### Volume per atom and density of crystals that contain germanium

The rows hold 17 crystals that contain germanium. Their volume per atom and density are calculated values, obtained with PET-OMAD-S in UPET. The mean atomic mass is not a calculated result. It follows from the formula.

| crystal | structure | volume per atom (Å³) | mean atomic mass (u) | density (g/cm³) |
|---|---|---|---|---|
| Si11Ge | Cm | 20.227 | 31.8 | 2.6 |
| Si6GeC5 | Pmm2 | 11.627 | 25.1 | 3.6 |
| Si3Ge2C | P3m1 | 17.177 | 40.3 | 3.9 |
| Si3Ge3C2 | P3m1 | 17.313 | 40.8 | 3.9 |
| Ti4Si7Ge | C2 | 14.002 | 38.4 | 4.6 |
| Si3Ge3Sn2 | R3m | 24.370 | 67.4 | 4.6 |
| GeSiC2 | P6_3mc | 11.107 | 31.2 | 4.7 |
| BeGeAs2 | I-42d | 19.608 | 57.9 | 4.9 |
| Si6Ge2PbC5 | R3m | 14.060 | 41.5 | 4.9 |
| WGeO5 | I4mm | 16.123 | 48.1 | 5.0 |
| SrZrAl2Ge2 | Imm2 | 20.685 | 63.0 | 5.1 |
| GeSnCS | R3m | 18.912 | 58.9 | 5.2 |
| Ge3Sn | P2_1/m | 25.644 | 84.1 | 5.4 |
| LiBe2GePb | P4/nmm | 16.576 | 61.0 | 6.1 |
| ScVGe2 | Pmn2_1 | 16.111 | 60.3 | 6.2 |
| CoPdPt2Si2Ge2 | I4mm | 14.165 | 94.6 | 11.1 |
| Ta3Ge | Pm-3n | 16.708 | 153.9 | 15.3 |

The density ranges from 2.6 g/cm³ for Si11Ge to 15.3 g/cm³ for Ta3Ge. Where the mean atomic mass is higher, the density is mostly higher too.

Si3Ge3Sn2 breaks the tendency. With 67.4 u, its mean atomic mass is higher than the 48.1 u of WGeO5. Its density of 4.6 g/cm³ is lower than the 5.0 g/cm³ of WGeO5. Heavier atoms, yet lower density: this holds for Si3Ge3Sn2 compared with WGeO5 because its atoms take more room, 24.370 Å³ against 16.123 Å³. Density is mass per atom over volume per atom. Si3Ge3C2 and GeSiC2 likewise go against the tendency. With 40.8 u, Si3Ge3C2 has the higher mean atomic mass of the two. GeSiC2 has 31.2 u. Yet the density of Si3Ge3C2, 3.9 g/cm³, is lower than that of GeSiC2, 4.7 g/cm³. The density of Si3Ge3C2 is below that of GeSiC2, though Si3Ge3C2 has the heavier atoms. Each atom of Si3Ge3C2 takes 17.313 Å³, against 11.107 Å³. Since density is mean atomic mass divided by volume per atom, that is the whole reason.